We consider 8 crystals of space group P4/mmm that contain nickel. Their maximum atomic spin moments were calculated with GPAW at the r2SCAN level and are listed below. Before the present calculations, all structures were relaxed with PBE. Of the quantities listed, only the mean atomic mass is obtained from the formula rather than from the calculations.

| crystal | max. spin moment of an atom (μB) | mean atomic mass (u) |
|---|---|---|
| MnIn2Ni4Re | 3.9 | 88.19 |
| Mn4Ni5Pt | 3.7 | 70.83 |
| Fe2CoNi | 3.1 | 57.33 |
| FeNi | 2.9 | 57.27 |
| Mn4FeNi5 | 3.7 | 56.91 |
| MnAl2Ni | 2.7 | 41.90 |
| NiPt | 1.0 | 126.89 |
| AlFeNi2 | 3.1 | 50.05 |

The maximum atomic spin moment does not follow the mean atomic mass in any evident way here. For the 4 crystals that contain manganese, the maximum atomic spin moment averages 3.5 μB, against 2.5 μB for the other crystals. MnIn2Ni4Re shows the largest maximum atomic spin moment in the table (3.9 μB), while the smallest belongs to NiPt (1.0 μB).